Calculated densities of states near the Fermi level of crystals that contain nickel

For 9 crystals that contain nickel, the densities of states near the Fermi level were calculated with r2SCAN using VASP, and the results are collected below. All calculations used structures relaxed beforehand with PBEsol. The mean atomic mass is not a calculated result but follows from the chemical formula.

```
crystal             DOS within 0.2 eV of the Fermi level (states/eV per atom)  mean atomic mass (u)
Al4Ni3Cu2Pt (P3m1)                                                       0.50                    61
InNi3 (P6_3/mmc)                                                         0.85                    73
Ni2Ge (P6_3/mmc)                                                         0.57                    63
Al4NiRu (R-3m)                                                           0.53                    45
ErNi4Au (F-43m)                                                          1.56                   100
ZrTiNiSi3 (Amm2)                                                         0.70                    47
NbNi4 (I4/m)                                                             1.04                    66
TiNiSi4 (Amm2)                                                           0.52                    36
Fe2NiPt (Pmmm)                                                           0.57                    91
```

The mean atomic mass is usually higher where the density of states near the Fermi level is higher. Al4NiRu runs against this trend: its density of states near the Fermi level is higher than that of Al4Ni3Cu2Pt (0.53 states/eV per atom against 0.50 states/eV per atom), yet its mean atomic mass is lower (45 u against 61 u).